I calculated the maximum shift of a host atom and defect formation energy of 14 point defects in crystals that contain tin with PBE+D3(BJ), using VASP, and collected the results in the following table.

```
crystal     crystal structure                                                                     defect  max. shift of a host atom (Å)  defect formation energy (eV)
GeSnSe3S                 P3m1                                         S-on-Sn antisite, cell of 24 atoms                           0.09                          2.22
Ti2Sn2TeS7                 Pm                           S-on-Sn antisite (site 2 of 2), cell of 24 atoms                           0.13                          2.52
SnSeS                    P3m1                                 Se vacancy (site 2 of 2), cell of 23 atoms                           0.65                          1.29
HfSnSe4                 P-3m1                                Se vacancy (next to 3 Sn), cell of 23 atoms                           0.60                          1.39
SnO                    P4/nmm  O interstitial, +0.5% biaxial strain in the (001) plane, cell of 33 atoms                           0.41                          1.10
Ti3SnS8                 P-3m1                                           S interstitial, cell of 37 atoms                           1.34                          1.11
Sn4TeSe3S4               P3m1                           Sn-on-S antisite (site 3 of 4), cell of 36 atoms                           0.17                          1.52
SnC                    P6_3mc                                  C vacancy (site 1 of 2), cell of 31 atoms                           0.12                          1.87
HfPtSnSe6                P3m1                                 Se vacancy (site 4 of 6), cell of 35 atoms                           0.07                          3.89
Pt2SnSe6                P-3m1                                        Se-on-Sn antisite, cell of 36 atoms                           0.04                          1.46
GeSnSe4                 P-3m1                         Sn-on-Se antisite (next to 3 Sn), cell of 24 atoms                           0.33                          0.08
Mo3SnS8                 P-6m2                           Sn-on-S antisite (site 3 of 4), cell of 36 atoms                           0.14                          2.85
ZrSnS4                  P-3m1                                 S vacancy (next to 3 Zr), cell of 23 atoms                           0.07                          3.88
Sn2TeSe2S                P3m1                                               Te vacancy, cell of 23 atoms                           0.14                          0.63
```

When the crystals were compared, those with a higher defect formation energy mostly had a smaller maximum shift of a host atom. An exception to this was the Sn-on-S antisite in Mo3SnS8: its defect formation energy (2.85 eV) was higher than that of the Se-on-Sn antisite in Pt2SnSe6 (1.46 eV), but its maximum shift of a host atom (0.14 Å) was larger than that of the Se-on-Sn antisite in Pt2SnSe6 (0.04 Å). For the O interstitial in SnO and the S interstitial in Ti3SnS8, the defect formation energy was nearly equal, 1.10 eV against 1.11 eV, yet the maximum shift of a host atom differed clearly, 0.41 Å against 1.34 Å. The defect energies were for neutral defects, with atoms exchanged with the pure elements.